# Calculated transverse speed of sound, longitudinal speed of sound and elastic constant C11 of crystals that contain iron

Calculated with PET-OMat-S in UPET 0.3.1, the transverse speed of sound, longitudinal speed of sound and elastic constant C11 of 8 crystals that contain iron are set out below. The mean atomic mass requires no calculation, being determined by the formula.

| crystal | transverse speed of sound (km/s) | longitudinal speed of sound (km/s) | mean atomic mass (u) | C11 (GPa) |
|---|---|---|---|---|
| CaFeSbF (P4/nmm) | 2.2 | 4.87 | 59.17 | 117 |
| FeNi4S8 (R-3m) | 2.5 | 4.71 | 42.08 | 131 |
| ScFeBi2O6 (R3) | 2.5 | 4.70 | 61.48 | 206 |
| MnFe6CoPt2 (P4mm) | 2.6 | 4.98 | 83.91 | 264 |
| MnFeCo2 (P4/mmm) | 3.3 | 5.87 | 57.16 | 296 |
| FeCo3Ni (R3m) | 3.0 | 5.57 | 58.27 | 309 |
| MnFe4Ni3Pt2 (P4mm) | 2.8 | 5.14 | 84.46 | 321 |
| La2FeCoO6 (Fm-3m) | 3.7 | 6.54 | 48.86 | 322 |

Crystals with a higher longitudinal speed of sound tend to have a higher transverse speed of sound as well. Compare CaFeSbF with ScFeBi2O6: the longitudinal speed of sound is 4.87 km/s for CaFeSbF and 4.70 km/s for ScFeBi2O6, so higher for CaFeSbF, whereas the transverse speed of sound of CaFeSbF, 2.2 km/s, is lower than that of ScFeBi2O6, 2.5 km/s. Of the crystals listed, La2FeCoO6 has the highest longitudinal speed of sound (6.54 km/s) and ScFeBi2O6 the lowest longitudinal speed of sound (4.70 km/s).